Computed mean nearest-neighbour distance and maximum atomic spin moment for crystals of space group I4/mmm

Below are the calculated mean nearest-neighbour distance and maximum atomic spin moment of 9 crystals of space group I4/mmm. All values come from rev-vdW-DF2 calculations in VASP 6.6.1.

```json
[
  {"crystal": "CrPb2N2", "mean nearest-neighbour distance (Å)": 2.096, "max. spin moment of an atom (μB)": 2.15},
  {"crystal": "FePb2N2", "mean nearest-neighbour distance (Å)": 2.089, "max. spin moment of an atom (μB)": 2.98},
  {"crystal": "Eu2ZnSe3", "mean nearest-neighbour distance (Å)": 2.929, "max. spin moment of an atom (μB)": 6.49},
  {"crystal": "FeNi2", "mean nearest-neighbour distance (Å)": 2.481, "max. spin moment of an atom (μB)": 2.55},
  {"crystal": "CuF", "mean nearest-neighbour distance (Å)": 2.169, "max. spin moment of an atom (μB)": 0.06},
  {"crystal": "Ni2Pt", "mean nearest-neighbour distance (Å)": 2.509, "max. spin moment of an atom (μB)": 0.67},
  {"crystal": "Mn2TlS2", "mean nearest-neighbour distance (Å)": 2.437, "max. spin moment of an atom (μB)": 0.81},
  {"crystal": "MnPb2N2", "mean nearest-neighbour distance (Å)": 2.101, "max. spin moment of an atom (μB)": 3.10},
  {"crystal": "TlCo2S2", "mean nearest-neighbour distance (Å)": 2.421, "max. spin moment of an atom (μB)": 0.75}
]
```

No clear link between the mean nearest-neighbour distance and the maximum atomic spin moment is apparent in these data. Of the crystals listed, Eu2ZnSe3 has the largest mean nearest-neighbour distance (2.929 Å) and FePb2N2 the smallest (2.089 Å).